For 9 crystals that contain fluorine we compute the longitudinal speed of sound and band gap with PBEsol, using GPAW 26.7.0, and collect the results in the table below.

| crystal | structure | longitudinal speed of sound (km/s) | band gap (eV) |
|---|---|---|---|
| CaF2 | fluorite | 6.64 | 7.2 |
| CaMnF6 | Fm-3m | 6.10 | 2.4 |
| RbMgF3 | cubic perovskite | 5.75 | 7.1 |
| Y2PF3 | Cmmm | 5.62 | 0.9 |
| K2NaAlF6 | Fm-3m | 5.49 | 7.0 |
| Sr3PbF8 | Pm-3m | 4.67 | 5.1 |
| SrPb3F8 | Pm-3m | 3.94 | 4.5 |
| PbClF | P4/nmm | 3.43 | 3.3 |
| CsGaF4 | I-4m2 | 2.69 | 5.3 |

Across the table, the band gap and the longitudinal speed of sound vary without a recognizable pattern.